**Calculated change in volume per atom and distance to the site's neighbours of point defects in crystals that contain calcium**

Below are the change in volume per atom and distance to the site's neighbours of 12 point defects in crystals that contain calcium. They were calculated with PET-OMat-S. The program was UPET.

```
crystal    crystal structure                      defect  change in volume (%)  mean distance to neighbours (Å)
CaV2O6                  C2/m                    16.7% Mo                  2.66                           1.8811
Ca2N                    R-3m                       25% C                  7.31                           2.4777
CaIn2Si2                P4mm                      25% Mg                 -2.20                           3.0380
Ca3GeS                  Pnma                     12.5% N                 -2.21                           2.4837
CaCu2Si2              I4/mmm                      10% Ge                  0.83                           2.4678
CaS                rock salt                     12.5% P                  1.33                           2.8872
Ca2SnO4                 Pbam  Sb-doped, cell of 28 atoms                  0.71                           2.1251
RbCa2AsSe              I-4m2  Cl-doped, cell of 25 atoms                 -0.27                           2.7426
CaF2                fluorite                     6.25% K                  0.81                           2.5574
CaPtSi3                 I4mm  Ba-doped, cell of 25 atoms                  2.25                           3.3293
CaN2                  I4/mmm                     6.25% C                  1.25                           1.2121
BaCaTi2O6               Amm2  Pb-doped, cell of 40 atoms                 -0.50                           2.8729
```

The largest change in volume per atom belongs to Ca2N with 25% C. The smallest change in volume per atom belongs to Ca3GeS with 12.5% N. No clear link between the distance to the site's neighbours and the change in volume per atom appears in this table. In distance to the site's neighbours, Ca2N with 25% C and CaCu2Si2 with 10% Ge hardly differ (2.4777 Å and 2.4678 Å). In change in volume per atom they differ clearly (7.31 % and 0.83 %).